We used VASP with revTPSS to calculate the density of states near the Fermi level and Fermi velocity of 8 crystals that contain nickel, and the table summarizes what came out. The crystal structures had been relaxed beforehand with PBEsol. The column of mean atomic masses is derived from the formulas, not from the calculations.

| crystal | structure | DOS within 0.2 eV of the Fermi level (states/eV per atom) | mean atomic mass (u) | mean Fermi velocity (×10⁵ m/s) |
|---|---|---|---|---|
| Ni3Pd | Cmmm | 1.437 | 71 | 2.59 |
| Ni2BrN | P-4m2 | 0.722 | 53 | 2.33 |
| NiCu3 | R-3m | 0.506 | 62 | 5.52 |
| Fe2CoNi | P3m1 | 1.772 | 57 | 2.12 |
| AlNi | CsCl type | 0.411 | 43 | 7.20 |
| TaNi3 | I4/mmm | 0.374 | 89 | 4.40 |
| InCo2Ni | Cmmm | 1.308 | 73 | 2.10 |
| Co2NiPt | Cmmm | 0.924 | 93 | 3.57 |

At one end of the range sits Fe2CoNi, whose density of states near the Fermi level is 1.772 states/eV per atom, and at the other end sits TaNi3, with 0.374 states/eV per atom. The Fermi velocity tends to run against the density of states near the Fermi level, being lower for most crystals whose density of states near the Fermi level is higher. A counterexample is Ni3Pd, whose density of states near the Fermi level (1.437 states/eV per atom) is higher than that of Ni2BrN (0.722 states/eV per atom) but whose Fermi velocity (2.59 ×10⁵ m/s) is higher than the value for Ni2BrN (2.33 ×10⁵ m/s). The mean density of states near the Fermi level is 1.335 states/eV per atom among the 3 crystals that contain cobalt and 0.690 states/eV per atom among those that do not.